**Crystals of space group Immm that contain platinum, calculated density, bulk modulus, Debye temperature and longitudinal speed of sound**

The table lists the density, bulk modulus, Debye temperature and longitudinal speed of sound of 8 crystals of space group Immm that contain platinum, calculated with MACE-MPA-0 in MACE 0.3.16.

\begin{tabular}{lrrrr}
\hline
crystal & density (g/cm³) & bulk modulus (GPa) & elastic Debye temperature (K) & longitudinal speed of sound (km/s) \\
\hline
MnFeNi5Pt & 10.380 & 202.45 & 446.0 & 5.7 \\
MnCo5NiPt & 10.548 & 180.15 & 449.1 & 5.5 \\
Co5NiPt2 & 12.468 & 219.52 & 431.5 & 5.4 \\
CoNi5Pt2 & 12.471 & 219.47 & 400.3 & 5.3 \\
CoPt2Si6 & 7.479 & 149.69 & 271.2 & 5.0 \\
Fe3Pt2 & 13.522 & 205.59 & 315.8 & 4.7 \\
Li2PtO2 & 7.319 & 100.73 & 369.4 & 4.7 \\
Cu4Pt & 11.639 & 156.04 & 311.3 & 4.4 \\
\hline
\end{tabular}

Co5NiPt2 shows the highest bulk modulus, 219.52 GPa, while Li2PtO2 shows the lowest bulk modulus, 100.73 GPa. As a rule, though with exceptions, the crystals with a higher bulk modulus also have a higher density. MnFeNi5Pt and Cu4Pt run against this tendency: MnFeNi5Pt has the higher bulk modulus (202.45 GPa against 156.04 GPa), yet its density is lower (10.380 g/cm³ against 11.639 g/cm³). The tendency also fails for Co5NiPt2 relative to Fe3Pt2. With a higher bulk modulus of 219.52 GPa compared with 205.59 GPa, Co5NiPt2 nevertheless shows a lower density, 12.468 g/cm³ against 13.522 g/cm³.